**Ionisation energy and minimum direct gap across a set of films with (001) faces**

For 16 films with (001) faces, we calculated the ionisation energy and minimum direct gap with PBEsol in Quantum ESPRESSO, and the results are listed in the table.

\begin{tabular}{lrrrr}
\hline
crystal & crystal structure & film & ionisation energy (eV) & minimum direct gap (eV) \\
\hline
Li4HN(001) & I4\_1/a & 4.9 Å & 2.6 & 1.21 \\
ScAlN2(001) & I4\_1/amd & 8.4 Å & 3.9 & 1.25 \\
CdSb(001) & Pbca & 4.3 Å & 4.5 & 1.18 \\
SiGe(001) & Pmma & 16.6 Å, H-capped & 4.6 & 0.71 \\
Cu2S(001) & P4\_32\_12 & 10.4 Å & 4.6 & 1.11 \\
Ta3N5(001) & Cmcm & 15.4 Å & 4.8 & 1.34 \\
OsSe2(001) & Pa-3 & 5.9 Å & 4.8 & 0.22 \\
Sc2SnO5(001) & Cmcm & 10.4 Å & 5.4 & 3.56 \\
Si(001) & diamond & 4.1 Å, H-capped & 5.6 & 2.41 \\
Na3PTeS3(001) & – & 14 Å, Te at the surface & 5.6 & 1.63 \\
TiO2(001) & Pnma & 18.1 Å & 6.6 & 2.82 \\
NbAlO4(001) & C2/m & 6.2 Å & 6.9 & 3.75 \\
BeO(001) & P4\_2/mnm & 9.4 Å & 7.0 & 5.47 \\
ZrTiO4(001) & I4\_1/a & 10.4 Å & 7.4 & 3.18 \\
SiO2(001) & P4\_32\_12 & 5.3 Å & 7.6 & 3.43 \\
ZnSnO3(001) & C2/m & 5.9 Å & 7.6 & 2.05 \\
\hline
\end{tabular}

The minimum direct gap runs from 0.22 eV for OsSe2(001) up to 5.47 eV for BeO(001). On the whole, minimum direct gap and ionisation energy move in the same direction here. Crystals with a larger minimum direct gap mostly show a higher ionisation energy. A counterexample is Sc2SnO5(001), which has a larger minimum direct gap than ZnSnO3(001) (3.56 eV against 2.05 eV) and still an ionisation energy that is lower (5.4 eV against 7.6 eV). The same thing happens for ScAlN2(001) and OsSe2(001). Although ScAlN2(001) has the larger minimum direct gap of the two (1.25 eV compared with 0.22 eV), its ionisation energy (3.9 eV) is lower than that of OsSe2(001) (4.8 eV). The mean minimum direct gap is 3.47 eV for the 7 crystals that contain oxygen and 1.23 eV for all the others.